Exercise: outward shift of the neighbours, maximum shift of a host atom and defect formation energy for a set of point defects in crystals that contain lithium

The table below lists the outward shift of the neighbours, maximum shift of a host atom and defect formation energy of 10 point defects in crystals that contain lithium, all calculated with PBEsol in VASP.

```
crystal     crystal structure                                             defect  mean outward shift of neighbours (Å)  max. shift of a host atom (Å)  defect formation energy (eV)
LiAlBr4                  Cmmm                       Al vacancy, cell of 47 atoms                                 0.029                          0.531                           6.5
Li2MnF6              P4_2/mnm          F vacancy (site 1 of 2), cell of 35 atoms                                 0.226                          0.387                           3.1
LiH2N                     I-4          H vacancy (site 2 of 2), cell of 31 atoms                                 0.042                          1.188                           2.6
LiCdPtSn                F-43m                Sn-on-Pt antisite, cell of 32 atoms                                 0.139                          0.243                           2.4
LiMgN                    Pnma                Li-on-Mg antisite, cell of 24 atoms                                 0.037                          0.158                           1.8
CaLiN                    Pnma                Ca-on-Li antisite, cell of 24 atoms                                 0.092                          0.206                           1.8
Li2InNi                 F-43m                       Ni vacancy, cell of 31 atoms                                 0.005                          0.061                           0.5
Li3Sb                   Fm-3m        Li vacancy (next to 8 Li), cell of 31 atoms                                −0.147                          0.147                           0.1
Li11Mg                  P-6m2  Mg-on-Li antisite (site 1 of 6), cell of 48 atoms                                −0.002                          0.018                          −0.1
Li4ZnRh2Pb                R3m  Zn-on-Li antisite (site 4 of 4), cell of 32 atoms                                −0.013                          0.221                          −0.2
```

The largest maximum shift of a host atom in the table belongs to the H vacancy in LiH2N, at 1.188 Å, and the smallest to the Mg-on-Li antisite in Li11Mg, at 0.018 Å. As a general tendency, where the maximum shift of a host atom is larger, the defect formation energy is higher too. Compare the Zn-on-Li antisite in Li4ZnRh2Pb with the Ni vacancy in Li2InNi: the Zn-on-Li antisite in Li4ZnRh2Pb has the larger maximum shift of a host atom, 0.221 Å as against 0.061 Å, and yet its defect formation energy (−0.2 eV) is lower than that of the Ni vacancy in Li2InNi (0.5 eV).

The defects considered carry no charge, and the energies assume that atoms are exchanged with the pure elements.